Values of shear modulus, bulk modulus, volume per atom and static permittivity are given for 9 crystals that contain magnesium. All were calculated with PBEsol in the unnamed plane-wave code.

\begin{tabular}{lrrrr}
\hline
crystal & shear modulus (GPa) & bulk modulus (GPa) & volume per atom (Å³) & static relative permittivity \\
\hline
KMg2GaS4 (I-42m) & 16.6 & 41.1 & 22.74 & 8.40 \\
CaMg2ZnCd2Se6 (Cm) & 11.4 & 47.4 & 27.39 & 8.89 \\
MgZn5Se2S4 (P3m1) & 27.6 & 69.3 & 20.79 & 9.05 \\
MgCu2SiS4 (I-42m) & 30.1 & 84.1 & 18.25 & 9.15 \\
Mg2SiSnN4 (P2\_1) & 77.8 & 147.3 & 12.15 & 9.88 \\
MgGa2TeSe3 (P1) & 17.8 & 33.7 & 26.60 & 10.46 \\
Mg3Si2GeP3N3 (P31m) & 42.7 & 87.2 & 16.04 & 10.63 \\
Mg2Zn2SiSnO8 (Imm2) & 62.0 & 165.7 & 10.53 & 13.02 \\
MgS (rock salt) & 54.8 & 78.2 & 17.39 & 14.79 \\
\hline
\end{tabular}

A higher shear modulus mostly goes with a higher static permittivity in this set. The tendency does not hold in every case. Compare MgCu2SiS4 and MgGa2TeSe3: the former has the higher shear modulus (30.1 GPa against 17.8 GPa), but its static permittivity is lower (9.15 against 10.46). KMg2GaS4 has the lowest static permittivity in the table, at 8.40. The highest static permittivity, 14.79, is found for MgS.